Calculated density and volume per atom of crystals that contain oxygen

The data set covers 8 crystals that contain oxygen. Their density and volume per atom are computed values, from optB86b-vdW calculations run in VASP. Mean atomic masses are included for reference and are derived from the formulae, not from the calculations.

\begin{tabular}{lrrrr}
\hline
crystal & structure & density (g/cm³) & volume per atom (Å³) & mean atomic mass (u) \\
\hline
CdO & rock salt & 8.03 & 13.3 & 64.20 \\
BiClO & P4/nmm & 7.69 & 18.7 & 86.81 \\
SnO2 & rutile & 6.75 & 12.4 & 50.24 \\
SnO & P4/nmm & 6.34 & 17.6 & 67.35 \\
BaO2 & I4/mmm & 5.58 & 16.8 & 56.44 \\
TiO & WC type & 5.52 & 9.6 & 31.93 \\
Al2O3 & R-3c & 3.92 & 8.6 & 20.39 \\
CSO & R3m & 1.64 & 20.3 & 20.02 \\
\hline
\end{tabular}

Of the crystals listed, CSO has the lowest density (1.64 g/cm³) and CdO the highest (8.03 g/cm³). There is a broad tendency for a higher mean atomic mass to go with a higher density. The trend does not hold for BiClO and CdO. Although BiClO has the higher mean atomic mass of the two (86.81 u versus 64.20 u), its density of 7.69 g/cm³ is lower than that of CdO (8.03 g/cm³). BiClO is less dense than CdO although its atoms are heavier, because they take up more room: 18.7 Å³ per atom against 13.3 Å³.